Calculated values of minimum direct gap, elastic constant C11 and elastic constant C44 are given for 6 crystals that contain lithium. The calculations used PBEsol+D3 in SIESTA 5.4.2.

```
crystal               minimum direct gap (eV)  C11 (GPa)  C44 (GPa)
LiZnN (half-Heusler)                     0.81        262      62.46
LiInS2 (R-3m)                            1.70        132      38.75
Li2CdSnS4 (I-42m)                        1.89         66      20.76
Li4NF (I4_1/a)                           2.37         94      30.69
LiInO2 (R-3m)                            2.48        244      41.24
Li2S (antifluorite)                      4.35         94      35.65
```

As a tendency, a higher elastic constant C44 goes with a higher elastic constant C11. The elastic constant C11 of LiZnN is the highest in the table, at 262 GPa, and that of Li2CdSnS4 the lowest, at 66 GPa. Averaged over the 3 crystals that contain sulfur, the elastic constant C11 is 97 GPa. The remaining crystals average 200 GPa.